Maximum shift of a host atom and outward shift of the neighbours of point defects in crystals that contain ruthenium

We calculated the maximum shift of a host atom and outward shift of the neighbours of 9 point defects in crystals that contain ruthenium with MACE-MPA-0, using MACE. The results are collected in the table.

\begin{tabular}{lrrrr}
\hline
crystal & crystal structure & defect & max. shift of a host atom (Å) & mean outward shift of neighbours (Å) \\
\hline
HfRu & Cmmm & Hf vacancy, −2\% biaxial strain in the (110) plane, cell of 31 atoms & 0.118 & 0.0 \\
Ir3RuO8 & Immm & Ru-on-Ir antisite (site 2 of 2), cell of 24 atoms & 0.009 & 0.0 \\
Al3NiRu & I4mm & Ru-on-Ni antisite, cell of 25 atoms & 0.053 & 0.0 \\
Al4CuRu & P4/mmm & Cu-on-Ru antisite, cell of 24 atoms & 0.025 & 0.0 \\
TiNbRu2 & P4/mmm & Ti vacancy, cell of 31 atoms & 0.108 & 0.1 \\
Mn2RuSi & F-43m & Ru-on-Si antisite, cell of 32 atoms & 0.105 & 0.1 \\
SrRuO3 & Cmcm & Sr vacancy, cell of 29 atoms & 0.241 & 0.1 \\
Al2RuB6 & R-3m & Al vacancy, cell of 35 atoms & 0.417 & 0.1 \\
NbRuO4 & Cmmm & Ru vacancy, cell of 23 atoms & 0.289 & 0.2 \\
\hline
\end{tabular}

On the whole, the outward shift of the neighbours tended to be larger where the maximum shift of a host atom was larger. Comparing the Hf vacancy in HfRu with the Ru-on-Si antisite in Mn2RuSi gave an exception. The Hf vacancy in HfRu had a larger maximum shift of a host atom, 0.118 Å against 0.105 Å, and still an outward shift of the neighbours that was smaller, 0.0 Å against 0.1 Å. The maximum shift of a host atom was largest for the Al vacancy in Al2RuB6 (0.417 Å) and smallest for the Ru-on-Ir antisite in Ir3RuO8 (0.009 Å).